For 19 crystals that contain gallium, the mean nearest-neighbour distance and basal-plane lattice thermal conductivity at 300 K were calculated with PET-OMat-S, using UPET 0.3.1. The results are gathered in the table below. Unlike the other columns, the mean atomic mass does not come from the calculations but from the formula of each crystal.

```
crystal     structure  mean atomic mass (u)  mean nearest-neighbour distance (Å)  basal-plane lattice thermal conductivity at 300 K (W/(m K))
AlGa2Sb2P        P3m1                 73.49                               2.5363                                                           17
Ga2InP3         I-4m2                 57.86                               2.4259                                                           50
Ga3B2As5          R3m                 60.54                               2.2576                                                           19
Al3GaAs2P2      P-4m2                 45.31                               2.4241                                                           45
AlGaBi2           R3m                128.67                               2.7979                                                           11
Ga3AsP2         P-4m2                 57.67                               2.4137                                                           32
Ga3P2N          I-4m2                 47.52                               2.2134                                                           29
GaIn2Sb3        I-4m2                110.77                               2.7939                                                            9
GaIn2As3        I-4m2                 87.35                               2.5976                                                           14
Al3GaSb4        I-42m                 79.71                               2.6955                                                           28
GaIn2P3         I-4m2                 65.38                               2.4925                                                           43
GaIn2N3         I-4m2                 56.90                               2.0887                                                           73
GaIn2Bi3        I-4m2                154.38                               2.8951                                                            4
Al2GaInN4         I-4                 36.82                               1.9489                                                           52
AlGaIn2N4         I-4                 47.80                               1.9889                                                           50
Al2Ga3Sb5         R3m                 87.19                               2.6926                                                           28
Ga3SbP2         I-4m2                 65.48                               2.4587                                                           23
GaAl3N4         I-42m                 25.84                               1.9117                                                           89
AlGa2BN4        P-42m                 29.16                               1.7558                                                           74
```

The basal-plane lattice thermal conductivity at 300 K ranges from 4 W/(m K) for GaIn2Bi3 to 89 W/(m K) for GaAl3N4. Crystals with a higher mean atomic mass tend to have a lower basal-plane lattice thermal conductivity at 300 K. Ga2InP3 and Ga3P2N are one example that goes against this tendency. Ga2InP3 has the higher mean atomic mass (57.86 u against 47.52 u), but its basal-plane lattice thermal conductivity at 300 K is higher: 50 W/(m K) against 29 W/(m K). Although Ga3AsP2 and GaIn2N3 differ little in mean atomic mass (57.67 u against 56.90 u), their basal-plane lattice thermal conductivities at 300 K are clearly apart: 32 W/(m K) against 73 W/(m K).